The table lists maximum gap near the Fermi level and change in volume per atom for 16 arsenic-doped crystals. All values were calculated with PBEsol in VASP 6.6.1.

| crystal | crystal structure | defect | max. gap near the Fermi level (eV) | change in volume (%) |
|---|---|---|---|---|
| GaAlP2 | P-4m2 | As-doped, cell of 32 atoms | 1.41 | 0.73 |
| Zn4TeSe2S | Pmm2 | As-doped, cell of 32 atoms | 0.83 | -1.83 |
| ZnCd3Te3Se | R3m | As-doped, cell of 32 atoms | 0.45 | -1.72 |
| MgZnCdTe3 | P6_3mc | As-doped, cell of 36 atoms | 0.88 | -1.52 |
| Al2GaInN4 | I-4 | As-doped, cell of 32 atoms | 1.07 | 1.84 |
| BeSe | zinc blende | As-doped, cell of 54 atoms | 2.17 | -0.02 |
| ScAlCO | R-3m | As-doped, cell of 32 atoms | 0.22 | 3.72 |
| HfPN3 | Amm2 | As-doped, cell of 30 atoms | 0.68 | 1.77 |
| SiC | wurtzite | As-doped, cell of 48 atoms | 1.85 | 2.92 |
| MgCd2S3 | P3m1 | As-doped, cell of 24 atoms | 1.03 | 1.55 |
| MgZnSe2 | P3m1 | As-doped, −0.8% biaxial strain in the (0001) plane, cell of 36 atoms | 1.42 | 0.46 |
| Be3CdSeS3 | P3m1 | As-doped, cell of 32 atoms | 1.07 | 0.32 |
| MgIn2S4 | I4_1/amd | As-doped, cell of 28 atoms | 0.94 | 1.08 |
| BeTe | zinc blende | As-doped, cell of 54 atoms | 0.92 | 1.70 |
| SiO2 | C2 | As-doped, cell of 24 atoms | 2.42 | 0.24 |
| KMgSb | P6_3mc | As-doped, cell of 24 atoms | 0.47 | -2.11 |

In this set, the maximum gap near the Fermi level does not follow the change in volume per atom in any clear way. The maximum gap near the Fermi level spans from 0.22 eV for As-doped ScAlCO to 2.42 eV for As-doped SiO2.